Density of states near the Fermi level and Fermi velocity of crystals of three elements

We calculated the density of states near the Fermi level and Fermi velocity of 8 crystals of three elements with r2SCAN in GPAW, and the results are listed below. The structures used here come from an earlier relaxation with PBE+D3(BJ). We did not calculate the mean atomic mass. It is simply worked out from the chemical formula.

```
crystal  structure  mean atomic mass (u)  DOS within 0.2 eV of the Fermi level (states/eV per atom)  mean Fermi velocity (×10⁵ m/s)
TaAsCl         R3m                    97                                                       0.47                             4.1
AuBiS2        P3m1                   118                                                       0.25                             5.0
NbBiCl        P3m1                   112                                                       0.52                             4.6
TaSbI         P3m1                   143                                                       0.65                             4.5
TaBiI         P3m1                   172                                                       0.68                             4.2
NbSbCl        P3m1                    83                                                       0.50                             4.5
GaCuO2        P4mm                    41                                                       0.34                             5.3
TaAsI         P3m1                   128                                                       0.65                             4.2
```

Of all the crystals in the table, TaBiI has the highest density of states near the Fermi level at 0.68 states/eV per atom, while AuBiS2 has the lowest density of states near the Fermi level at 0.25 states/eV per atom. A higher density of states near the Fermi level mostly goes with a higher mean atomic mass here, although the trend is not strict. Not every crystal fits, though. NbSbCl has a higher density of states near the Fermi level than AuBiS2 (0.50 states/eV per atom against 0.25 states/eV per atom), yet a lower mean atomic mass (83 u against 118 u).